# Calculated longitudinal speed of sound and Young's modulus for crystals that contain iron

The table lists the longitudinal speed of sound and Young's modulus of 9 crystals that contain iron. We calculate all values with EAM in LAMMPS 22 Jul 2025.

| crystal | structure | longitudinal speed of sound (km/s) | Young's modulus (GPa) |
|---|---|---|---|
| Fe2CoPt | Pmm2 | 4.2 | 116.6 |
| FeCoAuPd | Pmmm | 4.4 | 142.1 |
| Fe5Cu3 | R-3m | 4.6 | 91.3 |
| Fe2CoPd | P2/m | 4.9 | 127.3 |
| FeW3 | Fm-3m | 5.0 | 323.4 |
| FeCo2Pd | P4/mmm | 5.0 | 146.4 |
| Fe3Co2Ni | P-3m1 | 5.4 | 158.9 |
| FeMo2 | P-3m1 | 5.9 | 256.9 |
| FeMo3 | Fm-3m | 6.0 | 269.0 |

FeW3 has the highest Young's modulus in the table (323.4 GPa), and Fe5Cu3 has the lowest Young's modulus (91.3 GPa). Crystals with a higher longitudinal speed of sound tend to have a higher Young's modulus as well.

Compared with FeW3, FeMo2 goes against the trend. It has a higher longitudinal speed of sound, 5.9 km/s instead of 5.0 km/s, and still its Young's modulus of 256.9 GPa is lower than the 323.4 GPa of FeW3. Taking the 5 crystals that contain cobalt as one group, we obtain a mean Young's modulus of 138.3 GPa. The other crystals give 235.1 GPa.